Using VASP 6.6.1 with PBE, we computed the volumes per atom of 15 crystals of space group Cmcm. The table gives the values. The mean atomic mass was not a result of the calculations. It follows from the formula.

| crystal | mean atomic mass (u) | volume per atom (Å³) |
|---|---|---|
| Cr2PtBC | 64 | 10.13 |
| DyY2MnC7 | 44 | 11.97 |
| Co2NiSi6 | 38 | 12.93 |
| NdMn2BP | 59 | 14.43 |
| Y2Al9Co3 | 43 | 15.82 |
| Dy2Ga9Co3 | 81 | 15.85 |
| Pr2Ga9Co3 | 78 | 16.68 |
| Lu3Co2Si3 | 91 | 17.10 |
| AgAu2 | 167 | 17.88 |
| YbSi | 101 | 23.28 |
| Ba4Li3Co2P6 | 58 | 23.80 |
| SrMn2Sn2 | 87 | 24.81 |
| La5Al3Fe2 | 89 | 25.81 |
| Au2S | 142 | 26.04 |
| Na2AuSb | 91 | 26.43 |

On the whole, the volume per atom tended to be larger where the mean atomic mass was higher. Cr2PtBC and Y2Al9Co3 went against the tendency. The mean atomic mass was higher for Cr2PtBC (64 u) than for Y2Al9Co3 (43 u), while the volume per atom of Cr2PtBC (10.13 Å³) was smaller than that of Y2Al9Co3 (15.82 Å³).